# Crystals of space group P-3m1: density, formation energy and electronic permittivity

The table holds the density, formation energy and electronic permittivity of 6 crystals of space group P-3m1. All values are my own calculations with PBE, run in VASP.

```
crystal,density (g/cm³),formation energy (eV/atom),electronic relative permittivity
Cs3BrCl2,3.9,-1.908,2.80
K3NaCr2O8,2.6,-2.033,2.72
Sc2O3,4.1,-3.428,5.15
Ba3HfTi2O9,6.8,-3.214,5.87
K3BrCl2,2.5,-1.850,2.63
Rb3BrCl2,3.3,-1.864,2.66
```

As a rule, a higher density goes with a higher electronic permittivity in this table. Compare Rb3BrCl2 with K3NaCr2O8: the first has the higher density (3.3 g/cm³ against 2.6 g/cm³) and still the lower electronic permittivity (2.66 against 2.72). The electronic permittivity ranges from 2.63 for K3BrCl2 to 5.87 for Ba3HfTi2O9. I get a mean electronic permittivity of 2.70 for the 3 crystals that contain chlorine and 4.58 for the remaining ones.